For 9 point defects in crystals that contain phosphorus, the density of states near the Fermi level, substitution energy and distance to the site's neighbours given below were calculated with r2SCAN using VASP 6.6.1.

```json
[
  {"crystal": "GaB5As3P3", "crystal structure": "P3m1", "defect": "Ge-doped, cell of 36 atoms", "DOS within 0.4 eV of the Fermi level (states/eV per atom)": 0.1, "substitution energy (eV)": 1.7, "mean distance to neighbours (Å)": 2.33},
  {"crystal": "Ga4Sb3P", "crystal structure": "P-43m", "defect": "Pb-doped, cell of 32 atoms", "DOS within 0.4 eV of the Fermi level (states/eV per atom)": 0.1, "substitution energy (eV)": 1.4, "mean distance to neighbours (Å)": 2.86},
  {"crystal": "BaPtP", "crystal structure": "P2_13", "defect": "K-doped, cell of 24 atoms", "DOS within 0.4 eV of the Fermi level (states/eV per atom)": 0.4, "substitution energy (eV)": 1.4, "mean distance to neighbours (Å)": 3.67},
  {"crystal": "B3PN2", "crystal structure": "P3m1", "defect": "S-doped, cell of 24 atoms", "DOS within 0.4 eV of the Fermi level (states/eV per atom)": 0.1, "substitution energy (eV)": 1.3, "mean distance to neighbours (Å)": 1.92},
  {"crystal": "LaRu2P2", "crystal structure": "I4/mmm", "defect": "Se-doped, cell of 25 atoms", "DOS within 0.4 eV of the Fermi level (states/eV per atom)": 0.5, "substitution energy (eV)": 1.1, "mean distance to neighbours (Å)": 2.46},
  {"crystal": "MoP", "crystal structure": "WC type", "defect": "W-doped, cell of 36 atoms", "DOS within 0.4 eV of the Fermi level (states/eV per atom)": 0.4, "substitution energy (eV)": 0.5, "mean distance to neighbours (Å)": 2.45},
  {"crystal": "InBP2", "crystal structure": "R3m", "defect": "S-doped, cell of 28 atoms", "DOS within 0.4 eV of the Fermi level (states/eV per atom)": 0.2, "substitution energy (eV)": -0.2, "mean distance to neighbours (Å)": 1.92},
  {"crystal": "TaWMoP3", "crystal structure": "P3m1", "defect": "Ti-doped, cell of 24 atoms", "DOS within 0.4 eV of the Fermi level (states/eV per atom)": 0.4, "substitution energy (eV)": -0.7, "mean distance to neighbours (Å)": 2.51},
  {"crystal": "CoWP", "crystal structure": "Pnma", "defect": "Hf-doped, cell of 24 atoms", "DOS within 0.4 eV of the Fermi level (states/eV per atom)": 0.6, "substitution energy (eV)": -2.0, "mean distance to neighbours (Å)": 2.78}
]
```

- Among these crystals the substitution energy is highest for Ge-doped GaB5As3P3 (1.7 eV) and lowest for Hf-doped CoWP (−2.0 eV).
- A higher density of states near the Fermi level tends to go with a lower substitution energy.
- K-doped BaPtP departs from this: its density of states near the Fermi level is higher than that of S-doped InBP2 (0.4 states/eV per atom against 0.2 states/eV per atom), yet its substitution energy is higher (1.4 eV against −0.2 eV).

The defects are neutral, and their energies refer to atoms exchanged with the pure elements.